### Effective electron mass and band gap of crystals that contain tin

For 10 crystals that contain tin, we calculated the effective electron mass and band gap. The calculations used GLLB-SC and were carried out in GPAW. The geometries used here were relaxed in advance with PBEsol. Unlike the other columns, the mean atomic mass is not a calculated value. It is read off the formula.

\begin{tabular}{lrrrr}
\hline
crystal & structure & electron mass (mₑ) & band gap (eV) & mean atomic mass (u) \\
\hline
SrSnO3 & cubic perovskite & 0.3 & 3.606 & 51 \\
Zr3SnC4 & P-43m & 0.3 & 1.210 & 55 \\
Si2Ge3Sn & C222\_1 & 0.3 & 0.765 & 65 \\
MgSnN2 & I-42d & 0.2 & 2.443 & 43 \\
SnO2 & I4\_1/amd & 0.3 & 3.861 & 50 \\
SnS2 & I4/m & 0.2 & 1.338 & 61 \\
TiCd2SnO6 & R3 & 0.4 & 4.227 & 49 \\
HfSn3Se2S6 & Cm & 0.4 & 1.174 & 74 \\
SnO2 & P3\_221 & 0.4 & 4.106 & 50 \\
Ge3SnO8 & Immm & 0.3 & 3.080 & 39 \\
\hline
\end{tabular}

Of all the crystals here, TiCd2SnO6 has the largest band gap, at 4.227 eV. Si2Ge3Sn has the smallest, at 0.765 eV. Look down the table, and a pattern appears. A larger band gap generally goes with a lower mean atomic mass.

SnO2 (P3_221) and Ge3SnO8 break the pattern. The band gap of SnO2 (P3_221), 4.106 eV, is larger than the 3.080 eV of Ge3SnO8. Even so, its mean atomic mass is higher: 50 u against 39 u. On average, the band gap is 3.776 eV for the 5 crystals that contain oxygen. For the rest, it is 1.386 eV.